**Calculated minimum direct gap and mean nearest-neighbour distance for crystals that contain tellurium**

We calculated the minimum direct gap and mean nearest-neighbour distance of 7 crystals that contain tellurium with revTPSS, using VASP, and list them in the table. The mean atomic mass in the table is not a result of the calculations but follows directly from the formula.

```
crystal    structure  mean atomic mass (u)  minimum direct gap (eV)  mean nearest-neighbour distance (Å)
Zn4Te3Se       P-43m                  90.4                    1.277                                2.545
Be4Te3Se       P-43m                  62.2                    2.000                                2.344
GeTe       rock salt                 100.1                    0.327                                2.970
Pb4TeSeS2       C2/m                 137.4                    0.489                                3.024
Pb3Te2Se      I4/mmm                 159.3                    0.489                                3.136
SrCaTeS          R3m                  71.8                    2.333                                3.028
CdTe        wurtzite                 120.0                    0.941                                2.837
```

The minimum direct gap ranges from 0.327 eV for GeTe up to 2.333 eV for SrCaTeS. The mean atomic mass and the minimum direct gap largely run against each other: a higher mean atomic mass usually comes with a smaller minimum direct gap. Pb4TeSeS2 and GeTe provide a counterexample. The mean atomic mass of Pb4TeSeS2 is higher (137.4 u against 100.1 u), but the minimum direct gap of Pb4TeSeS2 is larger (0.489 eV against 0.327 eV).